## Calculated ionisation energy, band gap and electron affinity of films that contain cadmium

For 9 films that contain cadmium, the ionisation energy, band gap and electron affinity given here were obtained from PBEsol+D3 calculations carried out with SIESTA. The geometries were taken from an earlier relaxation with PBE.

<table>
<tr><th>crystal</th><th>crystal structure</th><th>film</th><th>ionisation energy (eV)</th><th>band gap (eV)</th><th>electron affinity (eV)</th></tr>
<tr><td>Cd2SiO4(010)</td><td>Pbam</td><td>4.9 Å</td><td>4.763</td><td>0.37</td><td>4.40</td></tr>
<tr><td>ZnCdO2(11-20)</td><td>R3m</td><td>3.4 Å</td><td>5.355</td><td>1.71</td><td>3.65</td></tr>
<tr><td>SrCdGeTe4(100)</td><td>P-42m</td><td>12.6 Å</td><td>5.414</td><td>0.62</td><td>4.80</td></tr>
<tr><td>Mg2ZnCdO4(11-20)</td><td>P3m1</td><td>6.7 Å</td><td>5.505</td><td>1.63</td><td>3.88</td></tr>
<tr><td>Zn3CdO4(11-20)</td><td>P3m1</td><td>8.4 Å</td><td>5.663</td><td>1.07</td><td>4.59</td></tr>
<tr><td>Cd3Hg2SeS4(11-20)</td><td>R3m</td><td>8.5 Å</td><td>5.682</td><td>1.35</td><td>4.33</td></tr>
<tr><td>MgCd4Se5(11-20)</td><td>R3m</td><td>6.5 Å</td><td>5.691</td><td>1.78</td><td>3.91</td></tr>
<tr><td>Zn2CdO3(11-20)</td><td>P3m1</td><td>6.7 Å</td><td>5.839</td><td>1.15</td><td>4.69</td></tr>
<tr><td>MgCd2SeS2(11-20)</td><td>P3m1</td><td>8.4 Å</td><td>6.051</td><td>2.08</td><td>3.97</td></tr>
</table>

The band gap ranges from 0.37 eV for Cd2SiO4(010) up to 2.08 eV for MgCd2SeS2(11-20). The band gap and the electron affinity tend to move in opposite directions: where the band gap is larger, the electron affinity is mostly smaller. This is not without exceptions. Zn2CdO3(11-20), whose band gap of 1.15 eV is larger than that of Cd2SiO4(010) (0.37 eV), has an electron affinity of 4.69 eV, which is larger than the 4.40 eV of Cd2SiO4(010). The comparison of MgCd2SeS2(11-20) with ZnCdO2(11-20) yields an exception too, because the band gap of MgCd2SeS2(11-20) is larger (2.08 eV against 1.71 eV) and yet its electron affinity is larger, 3.97 eV as opposed to 3.65 eV for ZnCdO2(11-20). Among the 3 crystals that contain magnesium, the band gap averages 1.83 eV, whereas the others give a mean of 1.04 eV.